Listed below are the elastic constant C12 and product of resistivity and mean free path of 17 crystals of two elements, as obtained from calculations at the r2SCAN level with the unnamed plane-wave code.

| crystal | structure | C12 (GPa) | resistivity × mean free path (×10⁻¹⁶ Ω m²) |
|---|---|---|---|
| TiNb3 | P4/mmm | 129.57 | 4.87 |
| ZrAl3 | Cu3Au type | 68.58 | 9.74 |
| YP | rock salt | 30.96 | 99.20 |
| TaPt3 | Cu3Au type | 229.69 | 8.35 |
| SnP | rock salt | 40.23 | 9.23 |
| ZrV2 | cubic Laves | 142.62 | 6.86 |
| TaNb2 | cubic Laves | 143.79 | 12.96 |
| InAg3 | Cu3Au type | 84.50 | 9.16 |
| Ag3Au | Cu3Au type | 104.00 | 9.79 |
| TaN | NiAs type | 240.65 | 15.85 |
| TiAl3 | I4/mmm | 92.26 | 14.52 |
| ScIn3 | Cu3Au type | 44.86 | 10.69 |
| LaAg | CsCl type | 49.06 | 12.29 |
| TaRh3 | Cu3Au type | 206.62 | 10.00 |
| CuIr | P4/mmm | 211.61 | 4.41 |
| AlGa2 | fluorite | 58.33 | 8.00 |
| SnSb | rock salt | 20.08 | 9.90 |

Within this set, the product of resistivity and mean free path offers no reliable guide to the elastic constant C12. Among the crystals in the table, YP has the largest product of resistivity and mean free path, at 99.20 ×10⁻¹⁶ Ω m², and CuIr has the smallest product of resistivity and mean free path, at 4.41 ×10⁻¹⁶ Ω m².